The electron affinity, ionisation energy and band gap tabulated here were calculated for 8 films that contain oxygen. The calculations used AM05 and were run in Quantum ESPRESSO 7.5. Structural relaxation was carried out separately, with PBEsol, before the present calculations were run.

```
crystal        crystal structure                     film  electron affinity (eV)  ionisation energy (eV)  band gap (eV)
ScInO3(001)                 C2/m                   13.1 Å                   3.634                     6.4           2.76
Cd2SnO4(010)                   –  10 Å, Cd at the surface                   5.157                     5.8           0.68
Al2O3(001)                  C2/m                   10.9 Å                   3.821                     6.5           2.72
TiO2(010)                   Pbca                   13.8 Å                   5.369                     7.7           2.32
SiO2(100)               P4_12_12                   10.1 Å                   4.653                     7.0           2.34
CdGeSnO4(010)                  –  10 Å, Ge at the surface                   4.463                     5.9           1.48
GeO2(001)                 rutile                    7.2 Å                   6.357                     6.9           0.57
TiSiO4(001)                 P2_1                    4.8 Å                   5.139                     6.2           1.06
```

There is a general tendency for the band gap to be smaller where the electron affinity is larger, although the pattern is not strict. TiO2(010) and TiSiO4(001) illustrate an exception: the electron affinity of TiO2(010) (5.369 eV) is larger than that of TiSiO4(001) (5.139 eV), but the band gap of TiO2(010) (2.32 eV) is larger than that of TiSiO4(001) (1.06 eV).